For 9 crystals that contain indium the table gives density, maximum zone-centre phonon frequency without LO shift and minimum optical phonon frequency. The numbers were calculated with PET-OMAD-S, run in UPET 0.3.1.

```json
[
  {"crystal": "ScInSnC2", "structure": "P-4m2", "density (g/cm³)": 4.97, "max. phonon at Γ, no LO shift (cm⁻¹)": 463, "min. optical phonon at Γ (cm⁻¹)": -42.96},
  {"crystal": "GaIn2SbP2", "structure": "P3m1", "density (g/cm³)": 5.07, "max. phonon at Γ, no LO shift (cm⁻¹)": 333, "min. optical phonon at Γ (cm⁻¹)": 24.03},
  {"crystal": "AlIn4Sb2As3", "structure": "R3m", "density (g/cm³)": 5.35, "max. phonon at Γ, no LO shift (cm⁻¹)": 343, "min. optical phonon at Γ (cm⁻¹)": 26.84},
  {"crystal": "BaHfInSi2", "structure": "Cmmm", "density (g/cm³)": 6.91, "max. phonon at Γ, no LO shift (cm⁻¹)": 427, "min. optical phonon at Γ (cm⁻¹)": 27.22},
  {"crystal": "In3BAs2P2", "structure": "R3m", "density (g/cm³)": 5.09, "max. phonon at Γ, no LO shift (cm⁻¹)": 690, "min. optical phonon at Γ (cm⁻¹)": 33.30},
  {"crystal": "GaIn2SbAs2", "structure": "P3m1", "density (g/cm³)": 5.56, "max. phonon at Γ, no LO shift (cm⁻¹)": 238, "min. optical phonon at Γ (cm⁻¹)": 36.35},
  {"crystal": "In4SbAs3", "structure": "I-42m", "density (g/cm³)": 5.62, "max. phonon at Γ, no LO shift (cm⁻¹)": 215, "min. optical phonon at Γ (cm⁻¹)": 47.25},
  {"crystal": "Li2InSn", "structure": "Heusler", "density (g/cm³)": 5.41, "max. phonon at Γ, no LO shift (cm⁻¹)": 295, "min. optical phonon at Γ (cm⁻¹)": 81.96},
  {"crystal": "Al3InN4", "structure": "Pm", "density (g/cm³)": 4.50, "max. phonon at Γ, no LO shift (cm⁻¹)": 766, "min. optical phonon at Γ (cm⁻¹)": 129.44}
]
```

Al3InN4 has the highest maximum zone-centre phonon frequency without LO shift in the table, 766 cm⁻¹, while In4SbAs3 has the lowest, 215 cm⁻¹. A higher maximum zone-centre phonon frequency without LO shift usually comes with a lower density here, with some exceptions. BaHfInSi2 breaks this: its maximum zone-centre phonon frequency without LO shift is higher than that of Li2InSn, 427 cm⁻¹ against 295 cm⁻¹, yet its density is higher, 6.91 g/cm³ against 5.41 g/cm³. Averaged over the 4 crystals that contain antimony, the maximum zone-centre phonon frequency without LO shift is 282 cm⁻¹, against 528 cm⁻¹ for the rest. When a phonon frequency in the table is negative, read it as imaginary. The structure with that frequency is not stable in this form.